## A comparison of crystals with the wurtzite structure by band gaps

I used GPAW with PBE0@PBE to calculate the band gaps for 15 crystals with the wurtzite structure. The table gives the values I obtained. For the geometry of each crystal I used structures relaxed earlier with PBE. Unlike the other columns, the mean atomic mass comes from the formula and not from the calculations.

```
crystal  mean atomic mass (u)  band gap (eV)
GaN                        42           3.61
ZnO                        41           3.17
SiGe                       50           1.59
AlN                        20           6.00
BN                         12           7.28
ZnS                        49           3.97
CdSe                       96           2.03
GaP                        50           2.69
SiC                        20           3.84
MgS                        28           5.07
LiCl                       21           7.96
InP                        73           1.76
CdTe                      120           1.99
AlAs                       51           3.08
AlP                        29           3.34
```

When I compared the mean atomic mass with the band gap, a higher mean atomic mass was most of the time linked to a smaller band gap. For ZnS and AlP, the relation is reversed. The mean atomic mass of ZnS is higher (49 u against 29 u), but its band gap is larger (3.97 eV against 3.34 eV).